# Minimum direct gap and density for a set of crystals of three elements

Each row gives the calculated minimum direct gap and density of one of 7 crystals of three elements (PBEsol, VASP).

| crystal | structure | minimum direct gap (eV) | density (g/cm³) |
|---|---|---|---|
| CdPb3Te4 | R-3m | 0.7 | 8.15 |
| CdPtH6 | R-3 | 2.3 | 7.29 |
| GeSn3O8 | P2 | 1.3 | 6.84 |
| HfSi3C4 | Amm2 | 1.6 | 5.53 |
| SrCdF4 | R-3m | 4.5 | 5.27 |
| WSO6 | P42_12 | 0.6 | 4.77 |
| Sr2PI | R-3m | 1.5 | 4.14 |

The minimum direct gap is largest for SrCdF4, at 4.5 eV, and smallest for WSO6, at 0.6 eV. In this table, density and minimum direct gap show no clear relation. The 3 crystals that contain cadmium average 2.5 eV in minimum direct gap, the others 1.2 eV.